For 14 crystals of two elements, the table lists band gaps. These are calculated values, obtained with r2SCAN+SOC in the unnamed plane-wave code. The mean atomic mass follows from the formula alone and needs no calculation of this kind.

| crystal | structure | mean atomic mass (u) | band gap (eV) |
|---|---|---|---|
| RuSb2 | Pnnm | 115 | 0.19 |
| TlF | Pbcm | 112 | 3.18 |
| CoSb3 | skutterudite | 106 | 0.45 |
| LaZn | CsCl type | 102 | 0.00 |
| LaBr3 | P6_3/m | 95 | 3.39 |
| RuAs2 | Pnnm | 84 | 0.59 |
| TaS2 | P6_3/mmc | 82 | 0.00 |
| Ta3N5 | Cmcm | 77 | 1.56 |
| LaN | rock salt | 76 | 0.12 |
| MgTe | rock salt | 76 | 0.72 |
| InN | zinc blende | 64 | 0.00 |
| MoS2 | P-3m1 | 53 | 0.00 |
| K2Se | antifluorite | 52 | 2.46 |
| GaP | zinc blende | 50 | 1.88 |

Compare Ta3N5 and LaN: nearly equal in mean atomic mass (77 u, 76 u), yet clearly apart in band gap (1.56 eV, 0.12 eV). There is no obvious link between the mean atomic mass and the band gap here.